### Change in volume per atom and substitution energy for a set of niobium-doped crystals

This table holds calculated values of the change in volume per atom and substitution energy for 8 niobium-doped crystals. All calculations used PET-OMAD-S and were run in UPET.

| crystal | crystal structure | defect | change in volume (%) | substitution energy (eV) |
|---|---|---|---|---|
| Sc7P3 | P6_3mc | Nb-doped, cell of 40 atoms | -0.79 | -0.051 |
| ZrN | NiAs type | Nb-doped, cell of 36 atoms | -0.69 | 1.141 |
| HfTa4C5 | R-3m | Nb-doped, cell of 40 atoms | -0.47 | 0.998 |
| Ta3WMo3 | R3m | Nb-doped, −2.25% biaxial strain in the (0001) plane, cell of 28 atoms | 0.00 | 0.158 |
| Ba2MgWO6 | Fm-3m | Nb-doped, cell of 40 atoms | 0.50 | -0.542 |
| TiAlCu2 | Heusler | Nb-doped, cell of 32 atoms | 0.51 | 0.861 |
| TiSi2 | Cmcm | Nb-doped, cell of 30 atoms | 0.55 | 0.360 |
| VCoSi | I-4m2 | Nb-doped, −1% biaxial strain in the (001) plane, cell of 24 atoms | 0.92 | 0.013 |

In this table, the substitution energy and the change in volume per atom show no clear relation. The highest substitution energy belongs to Nb-doped ZrN, at 1.141 eV. The lowest belongs to Nb-doped Ba2MgWO6, at -0.542 eV.

All defects here are neutral. Their energies refer to atoms exchanged with the pure elements.